### Effective hole mass and mean nearest-neighbour distance of crystals that contain yttrium

For 10 crystals that contain yttrium I calculated the effective hole mass and mean nearest-neighbour distance with revPBE, using SIESTA. The results are in the table below.

| crystal | hole mass (mₑ) | mean nearest-neighbour distance (Å) |
|---|---|---|
| YHSe (P-6m2) | 0.2 | 2.49 |
| YIn2N3 (P-3m1) | 0.7 | 2.41 |
| YGaN2 (R-3m) | 0.7 | 2.30 |
| YScInN3 (I4mm) | 0.4 | 2.29 |
| YScN2 (P3m1) | 0.5 | 2.20 |
| La2YAlO6 (Amm2) | 1.2 | 2.15 |
| YScAlN3 (I4mm) | 0.4 | 2.08 |
| YAlN2 (P3m1) | 2.0 | 2.00 |
| LuYTa2O8 (P2) | 2.8 | 1.99 |
| YZn2InSi2N6 (P1) | 1.4 | 1.88 |

Crystals with a larger mean nearest-neighbour distance mostly have a smaller effective hole mass, though not in every case. One exception is YIn2N3: its mean nearest-neighbour distance is larger than that of YScAlN3 (2.41 Å against 2.08 Å), yet its effective hole mass is larger (0.7 mₑ against 0.4 mₑ). The largest effective hole mass in the table belongs to LuYTa2O8 (2.8 mₑ), the smallest to YHSe (0.2 mₑ).

I can't tell from these calculations whether all of the crystals can be made. Some of them have so far only been described on paper.